All of the numbers in the following table come from calculations with rVV10, run in VASP 6.6.1. They give the maximum atomic spin moment, mean nearest-neighbour distance and band gap of 10 crystals that contain sulfur.

```
crystal    structure  max. spin moment of an atom (μB)  mean nearest-neighbour distance (Å)  band gap (eV)
Re2TeSeS2       P3m1                               0.4                                2.533            0.0
NbVS4          P-6m2                               0.9                                2.448            0.0
VMoSe3S         P3m1                               0.9                                2.505            0.0
NiPS4           C2/m                               0.5                                2.107            0.0
Nb3VSe2S6       P3m1                               0.9                                2.498            0.0
TiVS4          P-3m1                               1.0                                2.413            0.0
VS2           P6_3mc                               0.5                                2.373            0.0
HfVS4           C2/m                               1.1                                2.449            0.0
CrGaS2Br2       Pmm2                               2.9                                2.483            0.5
CrPS4           C2/m                               2.8                                2.128            0.6
```

If we sort the table by mean nearest-neighbour distance, Re2TeSeS2 comes out on top with 2.533 Å, and NiPS4 sits at the bottom with 2.107 Å. Knowing the mean nearest-neighbour distance of a crystal in this table does not tell us much about its band gap, since the two show no clear relation here. A similar mean nearest-neighbour distance does not guarantee a similar band gap, as Nb3VSe2S6 and CrGaS2Br2 show. With 2.498 Å and 2.483 Å, their mean nearest-neighbour distance hardly differs, but the band gap is 0.0 eV and 0.5 eV respectively.